Calculated change in volume per atom and maximum gap near the Fermi level for a set of mercury-doped crystals

Calculations with the unnamed code at the PBEsol level supply the change in volume per atom and maximum gap near the Fermi level of the 9 mercury-doped crystals assembled in the table.

```
crystal      crystal structure                      defect  change in volume (%)  max. gap near the Fermi level (eV)
AlGa3SbAsP2               Aem2  Hg-doped, cell of 32 atoms                 0.916                                0.39
CdSe                  wurtzite  Hg-doped, cell of 36 atoms                 0.148                                0.44
BP                    wurtzite  Hg-doped, cell of 72 atoms                 2.346                                0.46
GaInP2                  Pmn2_1  Hg-doped, cell of 32 atoms                 1.093                                0.84
Al3Sb2P                   Imm2  Hg-doped, cell of 30 atoms                 0.834                                0.89
AlIn3P4                  P-43m  Hg-doped, cell of 32 atoms                 1.111                                0.91
Al4As3P                   Amm2  Hg-doped, cell of 64 atoms                 0.539                                1.13
GaAlP2                    P3m1  Hg-doped, cell of 36 atoms                 0.876                                1.26
Al6GaP7                     Cm  Hg-doped, cell of 42 atoms                 0.771                                1.34
```

Of the crystals in the table, Hg-doped Al6GaP7 has the largest maximum gap near the Fermi level, at 1.34 eV, while Hg-doped AlGa3SbAsP2 has the smallest, at 0.39 eV. No consistent connection between the change in volume per atom and the maximum gap near the Fermi level emerges from these data. A mean maximum gap near the Fermi level of 0.99 eV is found for the 6 crystals that contain aluminium, whereas the others reach an average of 0.58 eV.